## Results for zinc-doped crystals: distance to the site's neighbours, change in volume per atom and maximum gap near the Fermi level

Each row of the table is one of 12 zinc-doped crystals, with its distance to the site's neighbours, change in volume per atom and maximum gap near the Fermi level as obtained from r2SCAN calculations in VASP.

| crystal | crystal structure | defect | mean distance to neighbours (Å) | change in volume (%) | max. gap near the Fermi level (eV) |
|---|---|---|---|---|---|
| Al3InSb3As | R3m | Zn-doped, cell of 32 atoms | 2.608 | −1.785 | 0.22 |
| Cu2HgGeS4 | I-42m | Zn-doped, cell of 32 atoms | 2.394 | −1.758 | 0.46 |
| AlGaIn2Sb4 | Amm2 | Zn-doped, cell of 32 atoms | 2.637 | −1.574 | 0.27 |
| AlInP2 | I-42d | Zn-doped, cell of 32 atoms | 2.405 | −1.429 | 2.02 |
| HgCdTe2 | P3m1 | Zn-doped, cell of 36 atoms | 2.680 | −1.229 | 0.28 |
| GaSb | zinc blende | Zn-doped, cell of 32 atoms | 2.616 | −0.386 | 0.45 |
| Al2Ga3InP6 | Pmm2 | Zn-doped, cell of 24 atoms | 2.361 | −0.334 | 1.52 |
| AlGaInAs3 | Pm | Zn-doped, cell of 24 atoms | 2.466 | −0.318 | 0.86 |
| GaP | wurtzite | Zn-doped, cell of 36 atoms | 2.349 | −0.314 | 1.72 |
| Ga6As5P | P3m1 | Zn-doped, cell of 36 atoms | 2.416 | −0.301 | 1.12 |
| Cu2O | Pn-3m | Zn-doped, cell of 24 atoms | 1.960 | 1.260 | 0.46 |
| Al2SiO5 | Pnnm | Zn-doped, cell of 32 atoms | 2.049 | 1.717 | 4.89 |

As a general tendency, the distance to the site's neighbours and the maximum gap near the Fermi level move in opposite directions: crystals whose distance to the site's neighbours is larger usually have a smaller maximum gap near the Fermi level. Zn-doped Cu2O and Zn-doped AlInP2 are one counterexample. The distance to the site's neighbours of Zn-doped AlInP2 (2.405 Å) is larger than that of Zn-doped Cu2O (1.960 Å), but the maximum gap near the Fermi level of Zn-doped AlInP2 (2.02 eV) is larger than that of Zn-doped Cu2O (0.46 eV). The largest distance to the site's neighbours in the table belongs to Zn-doped HgCdTe2 (2.680 Å), and the smallest to Zn-doped Cu2O (1.960 Å).